## How crystals that contain sodium compare in shear modulus, Debye temperature and minimum optical phonon frequency

The shear modulus, Debye temperature and minimum optical phonon frequency shown for these 14 crystals that contain sodium are calculated values, obtained with MACE-MPA-0 in MACE 0.3.16.

| crystal | structure | shear modulus (GPa) | elastic Debye temperature (K) | min. optical phonon at Γ (cm⁻¹) |
|---|---|---|---|---|
| NaScZr2O6 | Fm-3m | 70.1 | 572 | -319.0 |
| NaLiTa2O6 | Cmmm | 104.0 | 564 | -228.1 |
| NaNdTa2O6 | Fm-3m | 62.3 | 398 | -167.0 |
| NaSrSn2O6 | Cmmm | 58.6 | 455 | -37.0 |
| NaLiAl2Se4 | C222_1 | 8.2 | 182 | 22.7 |
| Cs2K3NaTeO2 | P-4m2 | 7.6 | 163 | 34.7 |
| Na6CdSn2 | C2/m | 6.6 | 159 | 37.6 |
| Na4ZnAsP | R3m | 13.1 | 262 | 48.1 |
| Na2TaAsO6 | R-3 | 54.6 | 456 | 49.8 |
| Na3Cu5O4 | Cm | 12.3 | 234 | 50.3 |
| Na2CdSnO4 | P-6m2 | 22.4 | 297 | 57.8 |
| Na7InO4 | Cmmm | 22.8 | 373 | 60.4 |
| NaSbO3 | cubic perovskite | 99.6 | 626 | 68.0 |
| Na4RuO4 | I4/m | 25.0 | 372 | 138.7 |

Na6CdSn2 has the lowest Debye temperature in the set, 159 K, while that of NaSbO3 is the highest, at 626 K. Sorting the table by Debye temperature reveals a broad trend: crystals with a higher Debye temperature mostly have a higher shear modulus too.

Na2TaAsO6 and NaNdTa2O6 do not fit the pattern. The Debye temperature of Na2TaAsO6, 456 K, is higher than that of NaNdTa2O6, 398 K, but its shear modulus is lower: 54.6 GPa versus 62.3 GPa. Splitting the table helps: the 11 entries that contain oxygen average 410 K in Debye temperature, the remaining ones 201 K. Where the table lists a frequency below zero, the frequency is in fact imaginary. The structure in this form is therefore not stable.